Values of formation energy, band gap, static permittivity and electronic permittivity across crystals that contain oxygen

The table below lists the formation energy, band gap, static permittivity and electronic permittivity of 6 crystals that contain oxygen, all calculated with PBE in VASP 6.6.1.

| crystal | structure | formation energy (eV/atom) | band gap (eV) | static relative permittivity | electronic relative permittivity |
|---|---|---|---|---|---|
| SiO2 | P4_32_12 | -2.81 | 5.50 | 4 | 2.22 |
| ZrHfO4 | P-42_1m | -3.48 | 3.73 | 34 | 4.87 |
| SrSnO2 | R3m | -1.90 | 1.92 | 17 | 5.81 |
| TiGe3O8 | C2/m | -1.95 | 1.63 | 29 | 5.29 |
| Ba3ZrSn2O9 | P4/mmm | -2.58 | 1.24 | 32 | 4.85 |
| ZrWN2O2 | Pc | -1.70 | 1.07 | 34 | 10.15 |

The electronic permittivity and the formation energy mostly rise together here, with a few crystals out of step. For ZrHfO4 and SiO2 the rule breaks down. The electronic permittivity is 4.87 for ZrHfO4 and 2.22 for SiO2, while the formation energy is -3.48 eV/atom for ZrHfO4 and -2.81 eV/atom for SiO2, so the formation energy of ZrHfO4 is lower. Of all the entries, ZrWN2O2 has the highest formation energy, at -1.70 eV/atom, and ZrHfO4 has the lowest, at -3.48 eV/atom. ZrHfO4 and Ba3ZrSn2O9 have nearly the same electronic permittivity, 4.87 and 4.85, but clearly different values of the formation energy, -3.48 eV/atom and -2.58 eV/atom.